## Results table: density, lattice parameter c and mean nearest-neighbour distance of crystals with the wurtzite structure that contain nitrogen

Calculated with PET-OMat-S in UPET, the density, lattice parameter c and mean nearest-neighbour distance of 7 crystals with the wurtzite structure that contain nitrogen are collected in the table below.

| crystal | density (g/cm³) | c (Å) | mean nearest-neighbour distance (Å) |
|---|---|---|---|
| AcN | 7.953 | 6.4163 | 2.545 |
| BN | 3.455 | 4.2218 | 1.566 |
| GaN | 5.914 | 5.2408 | 1.967 |
| TaN | 12.285 | 6.0617 | 1.986 |
| HfN | 10.830 | 5.7587 | 2.109 |
| VN | 4.927 | 5.2909 | 1.891 |
| AlN | 3.201 | 5.0119 | 1.902 |

The highest density in the table belongs to TaN (12.285 g/cm³), the lowest to AlN (3.201 g/cm³). Crystals with a higher density mostly have a larger lattice parameter c as well, though not in every case. One exception: BN has the higher density (3.455 g/cm³ against 3.201 g/cm³ for AlN), yet its lattice parameter c (4.2218 Å) is smaller than that of AlN (5.0119 Å). Density is not monotonic along the series BN 3.455 g/cm³, AlN 3.201 g/cm³, GaN 5.914 g/cm³, although only a single element moves down its group.